This table covers 15 crystals of space group R3m. For each of them it gives the elastic constant C12 and lattice parameter a. The values come from PET-MAD-S 1.6+D3(BJ) calculations run in UPET 0.3.1.

```
crystal    C12 (GPa)   a (Å)
MoSe2           26.3  3.3063
LiBiNF         100.2  3.3324
MoTeSe          27.6  3.4323
Ga5AsP4         46.0  3.8621
GaInSe2         23.5  3.8841
Zn2PBr          41.0  3.9673
BiSbS3          30.8  3.9678
Mg5Se2S3        45.0  4.0656
InSbTe2S        70.8  4.1259
InBiTeSe2       57.7  4.1590
Cd7Se2S5        49.4  4.1838
In8As5P3        44.1  4.2383
SnPbSbP         20.6  4.2442
BiSbTe3         17.1  4.3136
In5Sb3P2        35.4  4.4063
```

The highest elastic constant C12 in the table belongs to LiBiNF, with 100.2 GPa. The lowest belongs to BiSbTe3, with 17.1 GPa. The elastic constant C12 and the lattice parameter a show no clear relation in this table.